I calculated the density of states near the Fermi level and mean nearest-neighbour distance of 9 films that contain tungsten with PBE, using the unnamed code, and put the results in the table below.

| crystal | crystal structure | film | DOS within 0.2 eV of the Fermi level (states/eV per atom) | mean nearest-neighbour distance (Å) |
|---|---|---|---|---|
| Hf2TiWC4(010) | C2/m | 6.4 Å | 0.411 | 2.078 |
| ZrWSi2(010) | – | 10 Å, Zr at the surface | 0.688 | 2.522 |
| WMoN2(100) | Imm2 | 4.3 Å | 0.689 | 2.090 |
| HfW5N6(10-10) | P-31m | 4.3 Å | 0.762 | 2.094 |
| TaWSi2Ge2(100) | C2/m | 4.1 Å | 0.875 | 2.563 |
| TaW2(10-10) | – | 8 Å, W at the surface | 0.989 | 2.617 |
| RuW2Mo(001) | – | 9 Å, Ru at the surface | 1.074 | 2.631 |
| TiW2(100) | C2/m | 15.7 Å | 1.098 | 2.681 |
| CoW(11-20) | WC type | 4.0 Å | 1.117 | 2.464 |

Of all the entries, CoW(11-20) comes out with the highest density of states near the Fermi level (1.117 states/eV per atom), while the lowest density of states near the Fermi level belongs to Hf2TiWC4(010) (0.411 states/eV per atom). As a rough trend, the entries with a higher density of states near the Fermi level also have a larger mean nearest-neighbour distance. I'd point to CoW(11-20) and TaW2(10-10) as one exception. The density of states near the Fermi level is 1.117 states/eV per atom for CoW(11-20) and 0.989 states/eV per atom for TaW2(10-10), while the mean nearest-neighbour distance is 2.464 Å for CoW(11-20) and 2.617 Å for TaW2(10-10), so the mean nearest-neighbour distance of CoW(11-20) is smaller despite its higher density of states near the Fermi level.